This table collects calculated values for 13 films that contain zirconium. The properties shown are mean nearest-neighbour distance and surface energy, and every value comes from PET-OMat-S calculations in UPET 0.3.1.

```
crystal          crystal structure    film  mean nearest-neighbour distance (Å)  surface energy (J/m²)
Zr6GeBi2(10-10)              P-62m   6.6 Å                                 2.84                  1.123
ZrGa3(100)                  I4/mmm   3.9 Å                                 2.69                  1.322
ZrPtSi2(010)                Pmc2_1  13.8 Å                                 2.54                  2.105
Zr2AlN(10-10)             P6_3/mmc  14.0 Å                                 2.41                  1.965
ZrFe2Si2(100)               I4/mmm   7.6 Å                                 2.37                  2.462
ZrSO(100)                   P4/nmm  14.4 Å                                 2.33                  0.757
ZrHf2CN2(110)                 I4mm   9.1 Å                                 2.22                  1.270
ZrHfCrN3(110)                 I4mm   9.0 Å                                 2.14                  1.009
ZrHfN2(010)                   C2/m   6.4 Å                                 2.13                  1.898
ZrTi2N3(100)                  C2/m   6.5 Å                                 2.11                  0.938
ZrTiN2(100)                   Pmmn   4.6 Å                                 2.00                  2.119
Zr3VO8(001)                   Immm   6.8 Å                                 1.97                  0.513
ZrSiC2(11-20)                 P3m1   4.9 Å                                 1.95                  1.438
```

Among these crystals, the surface energy is highest for ZrFe2Si2(100), where it reaches 2.462 J/m². It is lowest for Zr3VO8(001), at 0.513 J/m². The mean nearest-neighbour distance and the surface energy show no clear connection in these results. For ZrHfCrN3(110) the mean nearest-neighbour distance is 2.14 Å, and for ZrHfN2(010) it is 2.13 Å, which is very close. The surface energy of the two is not close at all: 1.009 J/m² compared with 1.898 J/m². It helps to compare groups. Among the 3 crystals that contain silicon, the surface energy averages 2.002 J/m², whereas the remaining crystals average 1.291 J/m².